### Computed density, volume per atom and band gap of some crystals that contain sulfur

The table collects calculated density, volume per atom and band gap for 9 crystals that contain sulfur. The method was PBEsol, and the program Quantum ESPRESSO 7.5. With PBEsol, calculated band gaps usually come out smaller than measured ones.

```
crystal,density (g/cm³),volume per atom (Å³),band gap (eV)
Rb2S (Pnma),3.30,34.01,2.1
Mg2TeS (Pmn2_1),3.17,27.27,1.7
PtSnS4 (Imma),5.60,21.86,0.6
ZnPbSeS (P4/mmm),7.14,22.32,0.0
AuSbS2 (R-3m),8.01,19.84,0.0
CuS2 (Pnnm),4.49,15.74,0.0
Mg6SeSO4 (P-3m1),3.61,12.30,0.0
Cd4SeS3 (Pm-3m),6.41,20.23,0.0
TaSO (Cmmm),8.39,15.11,0.0
```

By and large, volume per atom and band gap rise together in this table, with a larger volume per atom usually meaning a larger band gap. An exception is ZnPbSeS: its volume per atom is larger than that of PtSnS4 (22.32 Å³ against 21.86 Å³), yet its band gap is smaller (0.0 eV against 0.6 eV). No crystal in the table exceeds Rb2S in volume per atom, which reaches 34.01 Å³ there, and none falls below Mg6SeSO4, at 12.30 Å³.